**Calculated density and volume per atom of crystals that contain tellurium**

Using LDA in ABINIT, we obtained the density and volume per atom of 13 crystals that contain tellurium. The table shows them. The mean atomic mass comes from the chemical formula, not from the calculations.

| crystal | structure | density (g/cm³) | volume per atom (Å³) | mean atomic mass (u) |
|---|---|---|---|---|
| PtTe | NiAs type | 12.62 | 21.23 | 161.3 |
| PtTe | R-3m | 12.10 | 22.14 | 161.3 |
| PtTeSe | P3m1 | 10.40 | 21.37 | 133.9 |
| HgTe | P3_121 | 9.50 | 28.67 | 164.1 |
| PdTe | NiAs type | 9.37 | 20.74 | 117.0 |
| ZrSnTe | P4/nmm | 8.07 | 23.16 | 112.5 |
| BiTe3 | R3m | 7.93 | 30.97 | 147.9 |
| NbTe2 | CdI2 type | 7.71 | 24.98 | 116.0 |
| BiTeBr | P3m1 | 7.08 | 32.55 | 138.8 |
| LaTe | rock salt | 6.93 | 31.93 | 133.3 |
| YTe | rock salt | 6.56 | 27.41 | 108.3 |
| TiTeSe | P3m1 | 6.27 | 22.46 | 84.8 |
| SnTe | zinc blende | 4.77 | 42.91 | 123.2 |

In most cases, a larger volume per atom goes with a lower density. BiTe3 and TiTeSe go against this trend. The volume per atom of BiTe3 is larger (30.97 Å³ against 22.46 Å³). Yet its density is higher: 7.93 g/cm³ against 6.27 g/cm³. BiTe3 has more volume per atom than TiTeSe, yet a higher density. Its mean atomic mass of 147.9 u, against 84.8 u for TiTeSe, accounts for this. The density is highest for PtTe (NiAs type), at 12.62 g/cm³, and lowest for SnTe, at 4.77 g/cm³. With similar volumes per atom of 22.14 Å³ and 22.46 Å³, PtTe (R-3m) and TiTeSe still differ in density, at 12.10 g/cm³ and 6.27 g/cm³. On average, the density is 11.71 g/cm³ for the 3 crystals that contain platinum. For the rest, it is 7.42 g/cm³.